**Crystals that contain aluminium: calculated effective hole mass, minimum optical phonon frequency and maximum zone-centre phonon frequency without LO shift**

For 9 crystals that contain aluminium I computed effective hole mass, minimum optical phonon frequency and maximum zone-centre phonon frequency without LO shift at the PBEsol level in the unnamed plane-wave code. The table gives the values.

| crystal | hole mass (mₑ) | min. optical phonon at Γ (cm⁻¹) | max. phonon at Γ, no LO shift (cm⁻¹) |
|---|---|---|---|
| YScAl2O6 (P2_1/c) | 1.159 | -106.5 | 814 |
| AlN (wurtzite) | 0.636 | 235.0 | 712 |
| GaAlN2 (Pmc2_1) | 0.601 | 140.1 | 711 |
| AlGaAg2S4 (I-4) | 0.516 | 35.1 | 425 |
| TaAlPb2O6 (Pmm2) | 0.458 | 14.0 | 731 |
| AlAuS2 (I-42d) | 0.434 | -29.8 | 438 |
| Al5As4P (Imm2) | 0.299 | 74.5 | 420 |
| Al2CuAsTe2 (I-4m2) | 0.236 | 53.9 | 362 |
| Al2SbAs (R3m) | 0.219 | 42.2 | 362 |

The largest effective hole mass in the table belongs to YScAl2O6 (1.159 mₑ), the smallest to Al2SbAs (0.219 mₑ). Crystals with a higher maximum zone-centre phonon frequency without LO shift mostly have a larger effective hole mass as well. An exception is TaAlPb2O6: its maximum zone-centre phonon frequency without LO shift (731 cm⁻¹) is higher than that of GaAlN2 (711 cm⁻¹), yet its effective hole mass (0.458 mₑ) is smaller than that of GaAlN2 (0.601 mₑ). Among the entries, 3 crystals contain arsenic. Their mean effective hole mass comes to 0.251 mₑ, while the remaining crystals give 0.634 mₑ.

A negative entry in the table of phonon frequencies marks an imaginary frequency. I take it as a sign that the structure is unstable in the form I computed.